# Crystals of space group P3m1, calculated elastic constant C13 and effective electron mass

We ran WC calculations in SIESTA for 10 crystals of space group P3m1 and report their elastic constant C13 and effective electron mass in the following table.

| crystal | C13 (GPa) | electron mass (mₑ) |
|---|---|---|
| CsHfTlF6 | 23.91 | 0.896 |
| CuBiNF | 40.19 | 0.708 |
| CsKHfF6 | 18.63 | 0.695 |
| ZnPbTeSe | 30.65 | 0.309 |
| CuAsS2 | 67.70 | 0.141 |
| Zn3CdSeS3 | 45.09 | 0.131 |
| Al2SbAs | 30.28 | 0.093 |
| Mg2HgTe2Se | 28.82 | 0.090 |
| CuAuI2 | 35.13 | 0.090 |
| MgHgTe2 | 27.08 | 0.051 |

The effective electron mass does not follow the elastic constant C13 in any clear way in this set. Of all entries, CuAsS2 has the highest elastic constant C13 (67.70 GPa), while CsKHfF6 has the lowest (18.63 GPa).